The table lists the density of states near the Fermi level and work function of 13 films with (10-10) faces, calculated with PW91 in VASP 6.6.1. Before these runs, PBEsol relaxes each crystal structure.

| crystal | crystal structure | film | DOS within 0.2 eV of the Fermi level (states/eV per atom) | work function (eV) |
|---|---|---|---|---|
| PtTeSe(10-10) | P-3m1 | 17.0 Å | 0.43 | 5.18 |
| Ta3Mo3P2N4(10-10) | – | 7 Å, P at the surface | 0.58 | 5.01 |
| NiPd(10-10) | R-3m | 6.1 Å | 1.63 | 4.98 |
| Ta3Mo3As2N4(10-10) | – | 7 Å, As at the surface | 0.58 | 4.87 |
| Ru(10-10) | hcp | 9.3 Å | 1.24 | 4.81 |
| MoP(10-10) | NiAs type | 11.1 Å | 0.52 | 4.80 |
| NiBi(10-10) | NiAs type | 3.6 Å | 1.28 | 4.54 |
| MoC(10-10) | NiAs type | 10.0 Å | 0.41 | 4.49 |
| TaMoN2(10-10) | – | 7 Å, N at the surface | 0.44 | 4.41 |
| W2Mo(10-10) | CdI2 type | 15.4 Å | 0.60 | 4.36 |
| ZrHfC2(10-10) | R-3m | 5.7 Å | 0.65 | 3.96 |
| CsC8(10-10) | P6/mmm | 17.2 Å | 0.38 | 2.86 |
| LaZnNi(10-10) | P-62m | 18.5 Å | 0.76 | 2.71 |

Across the table, the work function and the density of states near the Fermi level vary without a clear connection. Similar work functions, 4.54 eV for NiBi(10-10) and 4.49 eV for MoC(10-10), go with distinct densities of states near the Fermi level, 1.28 states/eV per atom and 0.41 states/eV per atom. PtTeSe(10-10) has the largest work function in the table, at 5.18 eV, and LaZnNi(10-10) the smallest, at 2.71 eV. The 3 crystals that contain carbon have a mean work function of 3.77 eV, the others 4.57 eV.